### Crystals of two elements: band gap and density

Calculations with r2SCAN+D4, run in VASP 6.6.1, supplied the band gap and density of the 9 crystals of two elements collected in the table below.

| crystal | structure | band gap (eV) | density (g/cm³) |
|---|---|---|---|
| HgSb | Pbca | 0.0 | 9.040 |
| Bi2Se | P-3m1 | 0.0 | 8.828 |
| BiTe | P-3m1 | 0.0 | 7.961 |
| CsBi2 | cubic Laves | 0.0 | 7.909 |
| HgTe | zinc blende | 0.0 | 7.766 |
| Sb2Te3 | R-3m | 0.3 | 6.299 |
| BaO | NiAs type | 2.9 | 6.250 |
| BAs | zinc blende | 1.4 | 5.249 |
| MgBr2 | CdI2 type | 5.2 | 3.804 |

MgBr2 has the lowest density in the table (3.804 g/cm³), and HgSb the highest (9.040 g/cm³). As a rule, crystals with a larger band gap here have a lower density, though the pattern is not without exceptions.

The trend does not always hold. BaO has a larger band gap than BAs (2.9 eV against 1.4 eV), yet its density is higher: 6.250 g/cm³ compared with 5.249 g/cm³. A mean density of 8.233 g/cm³ for the 3 crystals that contain bismuth stands against 6.401 g/cm³ for all the others.